## Volume per atom and density calculated for crystals of space group R3m

For this part of the report, 9 crystals of space group R3m were calculated with r2SCAN in the unnamed code, and their volume per atom and density are given in the table.

```
crystal,volume per atom (Å³),density (g/cm³)
AlCdAsS,23.85,4.289
AlGa4As5,22.78,4.961
ZnSnN2,13.59,6.480
GaInBiSb,33.81,6.327
Ti2Co7Mo4,12.46,9.144
GaAlSb2,29.17,4.842
ZrTa2Nb2N5,10.93,10.769
WSiC2,11.62,8.431
ZrTi4Nb3N8,10.27,6.808
```

GaInBiSb had the largest volume per atom of all the crystals, 33.81 Å³, whereas the volume per atom of ZrTi4Nb3N8 was the smallest, 10.27 Å³. Crystals with a larger volume per atom tended to have a lower density. The trend was broken by GaInBiSb and AlCdAsS: although the volume per atom of GaInBiSb (33.81 Å³) was larger than that of AlCdAsS (23.85 Å³), its density (6.327 g/cm³) was higher than that of AlCdAsS (4.289 g/cm³). GaInBiSb was the denser of the two despite its larger volume per atom. This was because its mean atomic mass, 128.8 u, was higher than that of AlCdAsS, 61.6 u. Another exception was Ti2Co7Mo4 compared with ZrTi4Nb3N8. With 12.46 Å³, Ti2Co7Mo4 had the larger volume per atom (against 10.27 Å³ for ZrTi4Nb3N8), yet we obtained a higher density for Ti2Co7Mo4, 9.144 g/cm³ against 6.808 g/cm³. The higher density of Ti2Co7Mo4 came from its heavier atoms. Its mean atomic mass was 68.6 u, compared with 42.1 u for ZrTi4Nb3N8, and this outweighed its larger volume per atom.